The distance to the site's neighbours and maximum gap near the Fermi level of arsenic-doped crystals

For 10 arsenic-doped crystals we have calculated the distance to the site's neighbours and maximum gap near the Fermi level with LDA, using VASP 6.6.1, and the results are collected in the following table.

| crystal | crystal structure | defect | mean distance to neighbours (Å) | max. gap near the Fermi level (eV) |
|---|---|---|---|---|
| Sb2Te2Se | – | As-doped, sheet, cell of 20 atoms | 2.929 | 0.469 |
| BiSbTeSe2 | – | As-doped, sheet, cell of 20 atoms | 2.762 | 0.714 |
| Si2Ge | P3m1 | As-doped, cell of 36 atoms | 2.436 | 0.220 |
| Zn4CdSe2S3 | R3m | As-doped, cell of 30 atoms | 2.361 | 0.886 |
| ZnCdSe2 | P3m1 | As-doped, cell of 36 atoms | 2.421 | 0.626 |
| SiSeS | – | As-doped, sheet, cell of 36 atoms | 2.424 | 0.236 |
| Si | diamond | As-doped, cell of 32 atoms | 2.410 | 0.349 |
| S | P3_121 | As-doped, +1.5% biaxial strain in the (0001) plane, cell of 24 atoms | 2.267 | 0.996 |
| CsPt2Se3 | R-3m | As-doped, cell of 24 atoms | 2.406 | 0.305 |
| MgS | rock salt | As-doped, cell of 32 atoms | 2.621 | 2.065 |

For the crystals at hand, the maximum gap near the Fermi level does not follow the distance to the site's neighbours in any recognisable way. The distance to the site's neighbours spans a range from 2.267 Å for As-doped S up to 2.929 Å for As-doped Sb2Te2Se.